Project table of crystals that contain cobalt with maximum atomic spin moment and density of states near the Fermi level

What follows are 12 crystals that contain cobalt with their maximum atomic spin moment and density of states near the Fermi level. Every value comes from our own LDA calculations in GPAW. The crystal structures were relaxed beforehand with PBEsol, not with the method used for these values.

<table>
<tr><th>crystal</th><th>structure</th><th>max. spin moment of an atom (μB)</th><th>DOS within 0.2 eV of the Fermi level (states/eV per atom)</th></tr>
<tr><td>CoRu</td><td>R-3m</td><td>0.46</td><td>1.4</td></tr>
<tr><td>FeCo3</td><td>Pmmm</td><td>2.26</td><td>1.3</td></tr>
<tr><td>Y2CoAg</td><td>P4/mmm</td><td>0.27</td><td>0.9</td></tr>
<tr><td>Hf3Co3Si2Ge</td><td>P-6</td><td>0.00</td><td>0.7</td></tr>
<tr><td>Co4NiRh</td><td>P3m1</td><td>1.65</td><td>1.4</td></tr>
<tr><td>FeCo</td><td>P2/c</td><td>2.42</td><td>1.2</td></tr>
<tr><td>CoCu4Ag</td><td>Pm</td><td>1.31</td><td>0.6</td></tr>
<tr><td>Co3Pb2</td><td>R-3m</td><td>1.14</td><td>1.5</td></tr>
<tr><td>CoNi3GePb</td><td>P3m1</td><td>0.00</td><td>0.9</td></tr>
<tr><td>FeCo2Pt</td><td>Pmmm</td><td>2.49</td><td>1.1</td></tr>
<tr><td>Co3Ni2</td><td>C2/m</td><td>1.62</td><td>1.0</td></tr>
<tr><td>Al3FeCo2Ni2</td><td>I4mm</td><td>2.62</td><td>0.7</td></tr>
</table>

The maximum atomic spin moment barely differs between Co4NiRh (1.65 μB) and Co3Ni2 (1.62 μB). The density of states near the Fermi level does: 1.4 states/eV per atom against 1.0 states/eV per atom. Plotting the density of states near the Fermi level against the maximum atomic spin moment for this set gives no clear pattern.

Not every crystal listed here need exist outside the calculation. Calculations of this kind do not show whether they can all be made, and some exist only on paper.